The table gives calculated values of the elastic constant C11, elastic constant C12, Young's modulus and electron–phonon coupling constant for 11 crystals of space group P-3m1. The calculations were done in the unnamed code with PBEsol.

```
crystal   C11 (GPa)  C12 (GPa)  Young's modulus (GPa)  electron–phonon coupling λ
CoAuSn2       168.6       97.0                  127.2                       0.313
TiAl2Ru3      379.9      149.6                  289.1                       0.268
TiNb2C3       582.1      148.2                  518.4                       0.606
Lu3Sb2S       129.2       37.2                  116.3                       0.334
TiTaN2        559.4      142.8                  526.2                       0.504
Y3Mg2In       108.9       31.2                   74.1                       0.306
Hf2CO         454.3      114.4                  327.3                       0.504
HfTa2C3       599.7      147.6                  547.1                       0.566
HfTi2CN2      500.2      122.2                  454.6                       0.532
NbAl2Ru3      399.6      154.8                  297.9                       0.213
Nb2Mo         293.6      162.3                  156.0                       0.472
```

Crystals with a larger electron–phonon coupling constant mostly have a higher elastic constant C11 as well, although this is a tendency and not a strict rule. An exception is Lu3Sb2S: its electron–phonon coupling constant is larger than that of NbAl2Ru3 (0.334 against 0.213), yet its elastic constant C11 is lower (129.2 GPa against 399.6 GPa). A further exception is CoAuSn2. Its electron–phonon coupling constant is larger than that of TiAl2Ru3 (0.313 compared with 0.268), yet its elastic constant C11 (168.6 GPa) is lower than that of TiAl2Ru3 (379.9 GPa). The largest electron–phonon coupling constant is found for TiNb2C3 and the smallest for NbAl2Ru3, with values of 0.606 and 0.213.